Listed below are the calculated surface energy, density of states near the Fermi level and net spin moment per atom of 10 films with (010) faces. All values come from PBE calculations carried out in the unnamed plane-wave code.

```
crystal          crystal structure   film  surface energy (J/m²)  DOS within 0.2 eV of the Fermi level (states/eV per atom)  net moment per atom (μB)
CrSb2(010)                    Pnnm  3.4 Å                    0.7                                                        1.0                       1.4
Ni2AgAu(010)                  C2/m  4.2 Å                    1.2                                                        1.0                       0.3
TiAl2CoPt2(010)               Amm2  5.8 Å                    1.8                                                        0.7                       0.1
Fe3CoNiPd(010)                Amm2  3.7 Å                    2.0                                                        1.0                       2.0
Fe2CoNi(010)                    Cm  3.8 Å                    2.3                                                        1.1                       2.1
Co5NiRu(010)                    Cm  5.1 Å                    2.4                                                        1.4                       1.4
MnFe2Co(010)                  Imm2  6.0 Å                    2.4                                                        1.3                       2.5
FeB(010)                      Pnma  7.4 Å                    3.1                                                        0.9                       0.6
Mn2WB4(010)                   Immm  6.2 Å                    3.2                                                        0.4                       0.6
VFeB2(010)                    Amm2  9.0 Å                    3.6                                                        0.6                       0.4
```

- The density of states near the Fermi level is highest for Co5NiRu(010), at 1.4 states/eV per atom, and lowest for Mn2WB4(010), at 0.4 states/eV per atom.
- The table shows a tendency for the density of states near the Fermi level to be higher in crystals whose net spin moment per atom is larger.
- The tendency does not hold for every pair. For Mn2WB4(010), the net spin moment per atom is larger than for Ni2AgAu(010) (0.6 μB and 0.3 μB), but the density of states near the Fermi level is lower (0.4 states/eV per atom and 1.0 states/eV per atom).
- Among the crystals listed, 3 contain boron. Their mean density of states near the Fermi level is 0.6 states/eV per atom, compared with 1.1 states/eV per atom for the rest.